Below are surface energy, work function and mean nearest-neighbour distance of 15 films that contain silicon. All values were calculated with PBEsol in VASP.

\begin{tabular}{lrrrrr}
\hline
crystal & crystal structure & film & surface energy (J/m²) & work function (eV) & mean nearest-neighbour distance (Å) \\
\hline
CoNi3Si4(010) & Pmc2\_1 & 11.3 Å & 2.97 & 4.35 & 2.242 \\
WMo2Si6(001) & Immm & 19.2 Å & 2.92 & 4.88 & 2.570 \\
WSi2(001) & I4/mmm & 15.6 Å & 2.82 & 4.53 & 2.566 \\
HfNi2Si2(100) & I4/mmm & 3.7 Å & 2.31 & 4.48 & 2.313 \\
TiTaSi4(010) & Amm2 & 3.5 Å & 2.25 & 4.72 & 2.471 \\
Re2SiGe(100) & P2\_1 & 14.5 Å & 2.16 & 4.59 & 2.454 \\
PdSi(100) & Pnma & 11.1 Å & 1.81 & 4.88 & 2.408 \\
PtSi(001) & Pnma & 5.9 Å & 1.70 & 4.74 & 2.405 \\
HfTiSi(001) & Cmcm & 6.4 Å & 1.66 & 3.94 & 2.640 \\
Hf2SiSn(010) & P2\_1/m & 5.9 Å & 1.61 & 4.09 & 2.637 \\
CoNiSi4(100) & C2/m & 18.5 Å & 1.50 & 4.95 & 2.283 \\
PdPtSi(100) & C2/m & 6.5 Å & 1.33 & 4.72 & 2.396 \\
ZnSiP2(11-20) & P3m1 & 5.6 Å & 0.69 & 5.50 & 2.227 \\
Si2Sn(110) & I4/mmm & 9.4 Å & 0.68 & 4.34 & 2.639 \\
Si7C(100) & C2/m & 11.2 Å & -0.50 & 4.46 & 2.085 \\
\hline
\end{tabular}

In this table the mean nearest-neighbour distance and the surface energy show no clear relation. The surface energy is highest for CoNi3Si4(010), at 2.97 J/m², and lowest for Si7C(100), at −0.50 J/m².